### Computed volume per atom, Poisson's ratio and shear modulus for a set of crystals of space group C2/m

For 13 crystals of space group C2/m, the volume per atom, Poisson's ratio and shear modulus listed here were calculated with PET-OMat-S, using UPET 0.3.1.

```json
[
  {"crystal": "Pt6Si3Ge", "volume per atom (Å³)": 15.6, "Poisson's ratio": 0.35, "shear modulus (GPa)": 65},
  {"crystal": "TaNb3P4", "volume per atom (Å³)": 16.5, "Poisson's ratio": 0.35, "shear modulus (GPa)": 57},
  {"crystal": "CoCu4", "volume per atom (Å³)": 11.6, "Poisson's ratio": 0.33, "shear modulus (GPa)": 59},
  {"crystal": "Ni2Cu5", "volume per atom (Å³)": 11.4, "Poisson's ratio": 0.33, "shear modulus (GPa)": 63},
  {"crystal": "Hf2TiNbO8", "volume per atom (Å³)": 12.1, "Poisson's ratio": 0.31, "shear modulus (GPa)": 91},
  {"crystal": "Al5Co2Ir3", "volume per atom (Å³)": 13.0, "Poisson's ratio": 0.30, "shear modulus (GPa)": 92},
  {"crystal": "HfV3O8", "volume per atom (Å³)": 10.9, "Poisson's ratio": 0.29, "shear modulus (GPa)": 108},
  {"crystal": "MgMnS2", "volume per atom (Å³)": 17.8, "Poisson's ratio": 0.29, "shear modulus (GPa)": 36},
  {"crystal": "Mn2Fe5Co", "volume per atom (Å³)": 11.3, "Poisson's ratio": 0.26, "shear modulus (GPa)": 83},
  {"crystal": "MnFe2Ni3", "volume per atom (Å³)": 11.4, "Poisson's ratio": 0.26, "shear modulus (GPa)": 70},
  {"crystal": "Li4BrCl3", "volume per atom (Å³)": 18.0, "Poisson's ratio": 0.24, "shear modulus (GPa)": 18},
  {"crystal": "SrCaZn4P4", "volume per atom (Å³)": 20.2, "Poisson's ratio": 0.23, "shear modulus (GPa)": 41},
  {"crystal": "MnFeB8", "volume per atom (Å³)": 7.3, "Poisson's ratio": 0.18, "shear modulus (GPa)": 217}
]
```

Across these crystals, the Poisson's ratio does not follow the volume per atom in any evident way. For the 3 crystals that contain iron, the Poisson's ratio averages 0.23, whereas the other crystals average 0.30.